# Films with (11-20) faces: mean nearest-neighbour distance and surface energy

The table below gives calculated mean nearest-neighbour distance and surface energy for 18 films with (11-20) faces, obtained with PET-MAD-S 1.6 as implemented in UPET.

```
crystal,crystal structure,film,mean nearest-neighbour distance (Å),surface energy (J/m²)
Al2In3Sb3As2(11-20),R3m,8.9 Å,2.6201,0.50
CaAlSi(11-20),P-6m2,8.4 Å,2.6865,1.13
Cd2TeS(11-20),R3m,6.5 Å,2.5708,0.33
NbSi3C4(11-20),R3m,4.7 Å,1.8446,2.52
Re(11-20),hcp,4.1 Å,2.4799,3.46
Cd5Te4S(11-20),R3m,4.6 Å,2.6757,0.23
Ta2C(11-20),CdI2 type,4.6 Å,2.1121,3.75
WMo2N3(11-20),P-6m2,7.1 Å,2.1035,2.16
HfTiN2(11-20),P-6m2,9.0 Å,2.0954,2.79
BeSnAs2(11-20),R3m,5.9 Å,2.3344,0.76
TaGe2Sb(11-20),R3m,7.3 Å,2.5997,0.78
NbSiC2(11-20),R3m,6.4 Å,1.8855,2.07
Hg2AsI(11-20),R3m,9.0 Å,2.5847,0.09
MgPbSeS(11-20),R3m,4.0 Å,2.5348,0.27
ZrHfCN(11-20),P3m1,6.4 Å,2.1541,2.93
TiCu(11-20),WC type,5.4 Å,2.5177,1.73
AlIn4As5(11-20),R3m,8.5 Å,2.5641,0.59
Al2GaIn2As5(11-20),R3m,8.3 Å,2.4889,0.65
```

The values of mean nearest-neighbour distance span from 1.8446 Å (NbSi3C4(11-20)) up to 2.6865 Å (CaAlSi(11-20)). Crystals with a larger mean nearest-neighbour distance generally have a lower surface energy, although the pattern is not without exceptions.

One counter-example is CaAlSi(11-20), whose mean nearest-neighbour distance of 2.6865 Å is larger than the 2.5348 Å of MgPbSeS(11-20). Even so, its surface energy is higher, at 1.13 J/m² compared with 0.27 J/m². Although their mean nearest-neighbour distance is almost identical, 2.1121 Å for Ta2C(11-20) and 2.1035 Å for WMo2N3(11-20), the two differ markedly in surface energy: 3.75 J/m² against 2.16 J/m².